So what's in the table: 7 crystals of two elements, with c-axis product of resistivity and mean free path, density of states near the Fermi level and Drude plasma energy for each, worked out using PBE in VASP.

```
crystal  structure  c-axis product of resistivity and mean free path (×10⁻¹⁶ Ω m²)  DOS within 0.2 eV of the Fermi level (states/eV per atom)  Drude plasma energy (eV)
CoRh        P4/mmm                                                           4.335                                                        1.3                      7.23
Zr2N        rutile                                                           8.683                                                        0.5                      3.93
W4Mo        I4/mmm                                                           8.512                                                        0.5                      7.37
Sn2O     CdI2 type                                                          12.260                                                        0.5                      7.48
MnAu4         I4/m                                                          12.266                                                        0.3                      6.48
NbGa3       I4/mmm                                                          35.174                                                        0.2                      2.15
YAs      rock salt                                                          66.323                                                        0.1                      2.25
```

Crystals with a higher density of states near the Fermi level mostly have a smaller c-axis product of resistivity and mean free path. The highest density of states near the Fermi level in the table belongs to CoRh, at 1.3 states/eV per atom, and the lowest to YAs, at 0.1 states/eV per atom.